# A table of formation energy, minimum optical phonon frequency, maximum zone-centre phonon frequency without LO shift and volume per atom for crystals of space group P6_3/mmc

The table below lists the formation energy, minimum optical phonon frequency, maximum zone-centre phonon frequency without LO shift and volume per atom of 9 crystals of space group P6_3/mmc. All values were calculated with PET-OMAD-S in UPET.

| crystal | formation energy (eV/atom) | min. optical phonon at Γ (cm⁻¹) | max. phonon at Γ, no LO shift (cm⁻¹) | volume per atom (Å³) |
|---|---|---|---|---|
| CaHCl | −1.52 | 145.00 | 1125.5 | 16.4 |
| Sc2Si | −0.63 | 151.73 | 321.5 | 18.3 |
| Ti2GaB | −0.44 | 85.92 | 599.5 | 14.3 |
| Sc2In | −0.43 | 62.60 | 222.3 | 22.3 |
| Ti2GaSi | −0.33 | 86.74 | 444.3 | 16.5 |
| OsB2 | −0.23 | 130.31 | 698.8 | 8.9 |
| TlCN2 | 0.36 | 27.94 | 1927.5 | 16.5 |
| InBC | 0.42 | −116.44 | 971.5 | 12.3 |
| AgPbB | 1.15 | −244.96 | 492.8 | 19.2 |

The formation energy ranges from −1.52 eV/atom for CaHCl to 1.15 eV/atom for AgPbB. When we compare minimum optical phonon frequency and formation energy, we find that they tend to move in opposite directions: a higher minimum optical phonon frequency mostly goes with a lower formation energy. Not every crystal fits this picture. For OsB2 the minimum optical phonon frequency is 130.31 cm⁻¹, which is higher than the 85.92 cm⁻¹ of Ti2GaB, but for Ti2GaB the formation energy is −0.44 eV/atom, and that of OsB2, −0.23 eV/atom, is higher. If we separate the 4 crystals that contain boron from the rest, we find an average formation energy of 0.22 eV/atom for this group and −0.51 eV/atom for the remaining crystals. In the table of phonon frequencies, a negative value should be read as an imaginary frequency. Such a frequency indicates that the structure is not stable in this form.